### Data on crystals that contain niobium: formation energy, Poisson's ratio and bulk modulus

The table below gives the formation energy, Poisson's ratio and bulk modulus of 12 crystals that contain niobium, calculated with PBE in the unnamed code.

| crystal | structure | formation energy (eV/atom) | Poisson's ratio | bulk modulus (GPa) |
|---|---|---|---|---|
| TiNbMo2 | C2/m | −0.07 | 0.370 | 193.6 |
| Ca2NbBiO6 | Amm2 | −2.42 | 0.369 | 46.1 |
| NbSbO4 | Pnna | −2.11 | 0.362 | 71.7 |
| NbVW2 | C2/m | −0.04 | 0.362 | 236.8 |
| NbBiO4 | Pnna | −2.11 | 0.360 | 72.6 |
| NbVW2 | P2/m | −0.04 | 0.353 | 236.8 |
| TiNbSi2 | Pmmm | −0.44 | 0.311 | 146.8 |
| TaNbCoRu5 | Immm | −0.15 | 0.298 | 266.5 |
| KLaNb2O6 | P4/mmm | −2.73 | 0.296 | 177.7 |
| Li2TaNbO6 | R3 | −2.64 | 0.248 | 111.3 |
| NbCrW2P2 | P4mm | −0.27 | 0.229 | 185.2 |
| Zr3NbB8 | P6/mmm | −0.95 | 0.158 | 249.8 |

The bulk modulus ranges from 46.1 GPa for Ca2NbBiO6 to 266.5 GPa for TaNbCoRu5. Crystals with a higher bulk modulus tend to have a higher formation energy as well. Compare KLaNb2O6 with NbSbO4: the bulk modulus is 177.7 GPa for KLaNb2O6 and 71.7 GPa for NbSbO4, so higher for KLaNb2O6, whereas the formation energy of KLaNb2O6, −2.73 eV/atom, is lower than that of NbSbO4, −2.11 eV/atom. Taking the 5 crystals that contain oxygen separately gives a mean bulk modulus of 95.9 GPa, while the remaining crystals average 216.5 GPa.

Calculations of this kind do not show whether all of these crystals can be made, and some of them exist only on paper.